**A look at mean nearest-neighbour distance, band gap and effective hole mass in crystals that contain sulfur**

The table below gathers 10 crystals that contain sulfur and gives their mean nearest-neighbour distance, band gap and effective hole mass, all calculated with r2SCAN in GPAW.

| crystal | mean nearest-neighbour distance (Å) | band gap (eV) | hole mass (mₑ) |
|---|---|---|---|
| MgS (zinc blende) | 2.452 | 4.142 | 0.7 |
| BeS (wurtzite) | 2.113 | 4.118 | 0.6 |
| ZnIn2S4 (P-42m) | 2.382 | 1.951 | 0.5 |
| In2CdS4 (Ama2) | 2.465 | 1.456 | 0.6 |
| BaAg2S2 (I4/mmm) | 2.820 | 1.317 | 0.9 |
| Li4SeS3 (P3m1) | 2.419 | 1.044 | 1.1 |
| HgPbS2 (P3m1) | 2.638 | 1.013 | 0.7 |
| LiSbS2 (P3m1) | 2.516 | 0.746 | 0.2 |
| Ag3SBr (R32) | 2.572 | 0.739 | 1.2 |
| In3TlS4 (I-42m) | 2.709 | 0.416 | 0.5 |

BeS has the smallest mean nearest-neighbour distance in the table (2.113 Å), and BaAg2S2 the largest (2.820 Å). As a rule, crystals with a larger band gap here have a smaller mean nearest-neighbour distance, though the pattern is not without exceptions. BaAg2S2 and LiSbS2 go against the tendency: BaAg2S2 has the larger band gap of the two (1.317 eV against 0.746 eV), while its mean nearest-neighbour distance is larger (2.820 Å against 2.516 Å). Likewise, the band gap of MgS is larger than that of ZnIn2S4, 4.142 eV against 1.951 eV, and still its mean nearest-neighbour distance is larger, with 2.452 Å for MgS compared with 2.382 Å for ZnIn2S4.